**Crystals that contain nickel and their mean nearest-neighbour distance and formation energy**

We report the mean nearest-neighbour distance and formation energy of 7 crystals that contain nickel. The values were obtained from PBEsol calculations in the unnamed plane-wave code.

```
crystal      structure  mean nearest-neighbour distance (Å)  formation energy (eV/atom)
Al2NiPt         I4/mmm                               2.5258                       -0.81
Ni5PdSi5Ge        Pmm2                               2.3178                       -0.48
NiAg2PtRu4      P4/mmm                               2.6316                        0.64
Ni3Sn4            C2/m                               2.5703                       -0.29
Mg6CoNi2            P2                               2.6130                       -0.06
LaGaNi2Si         I4mm                               2.4776                       -0.68
CoNiCuAgSn4         Pm                               2.5660                       -0.10
```

Crystals with a larger mean nearest-neighbour distance tend to have a higher formation energy as well. A departure from this pattern appears for Al2NiPt and Ni5PdSi5Ge. The mean nearest-neighbour distance is larger for Al2NiPt (2.5258 Å) than for Ni5PdSi5Ge (2.3178 Å), yet the formation energy is lower for Al2NiPt (-0.81 eV/atom) than for Ni5PdSi5Ge (-0.48 eV/atom).

Calculations such as these cannot show whether every crystal in the set can be made. Some are known only on paper.